Listed here are 7 crystals that contain copper together with their density, maximum zone-centre phonon frequency without LO shift and mean nearest-neighbour distance, which were obtained from SOGGA calculations in VASP.

| crystal | structure | density (g/cm³) | max. phonon at Γ, no LO shift (cm⁻¹) | mean nearest-neighbour distance (Å) |
|---|---|---|---|---|
| CaCuBi | P6_3mc | 7.6 | 229 | 2.81 |
| CaCuBi | half-Heusler | 7.4 | 198 | 2.84 |
| CaCuBi | Pnma | 7.6 | 213 | 2.83 |
| CuInS2 | I-42d | 4.9 | 324 | 2.32 |
| Mg2AlCuSe4 | I-42m | 4.0 | 347 | 2.44 |
| ZnCu2GeSe4 | I-42m | 5.7 | 265 | 2.38 |
| Cu2O | Pn-3m | 6.3 | 660 | 1.83 |

- The lowest maximum zone-centre phonon frequency without LO shift is found for CaCuBi (half-Heusler) (198 cm⁻¹), the highest maximum zone-centre phonon frequency without LO shift for Cu2O (660 cm⁻¹).
- Moving to entries with a larger mean nearest-neighbour distance, one usually finds that the maximum zone-centre phonon frequency without LO shift is lower.
- This does not hold for Mg2AlCuSe4 compared with CuInS2. With a larger mean nearest-neighbour distance, 2.44 Å versus 2.32 Å, Mg2AlCuSe4 nonetheless has a higher maximum zone-centre phonon frequency without LO shift, 347 cm⁻¹ versus 324 cm⁻¹.
- The 3 crystals that contain calcium have a mean maximum zone-centre phonon frequency without LO shift of 213 cm⁻¹, compared with 399 cm⁻¹ for the rest.